Crystals of four elements and their mean nearest-neighbour distance, Young's modulus and density

We consider here 13 crystals of four elements, whose mean nearest-neighbour distance, Young's modulus and density were computed with PET-OMat-S in UPET and are listed in the table that follows.

| crystal | structure | mean nearest-neighbour distance (Å) | Young's modulus (GPa) | density (g/cm³) |
|---|---|---|---|---|
| Ti2Pt2SeS7 | Cm | 2.37 | 66.8 | 5.46 |
| LaMn2Ir2As12 | C2/m | 2.44 | 225.7 | 8.22 |
| Li4NiHg2Sn | R3m | 2.65 | 51.5 | 7.48 |
| Ga6Sb3As2P | P3m1 | 2.53 | 78.6 | 5.07 |
| LaCoPtSi2 | I-4m2 | 2.57 | 168.1 | 8.61 |
| Mg3ZnCd2Te6 | Cm | 2.77 | 35.6 | 4.56 |
| TaCu3SeS3 | R3m | 2.35 | 58.3 | 5.25 |
| Al5Sb2As2P | Cm | 2.49 | 89.6 | 3.66 |
| HfTiMo2Si4 | C2/m | 2.54 | 179.5 | 7.09 |
| TaMn6PtN2 | P4/mmm | 2.08 | 214.7 | 10.68 |
| Al3In3Sb4P2 | Cm | 2.61 | 59.0 | 4.55 |
| Rb2GaTlCl6 | P4/mmm | 2.82 | 21.9 | 3.46 |
| HfCrWC3 | P3m1 | 2.15 | 402.3 | 11.86 |

The extremes of Young's modulus are found in HfCrWC3 (402.3 GPa) and Rb2GaTlCl6 (21.9 GPa). Taken as a whole, the table shows the density increasing with the Young's modulus, albeit not in every case. Compare Al5Sb2As2P with Li4NiHg2Sn: the Young's modulus is higher for Al5Sb2As2P (89.6 GPa, against 51.5 GPa), whereas the density is lower (3.66 g/cm³, against 7.48 g/cm³).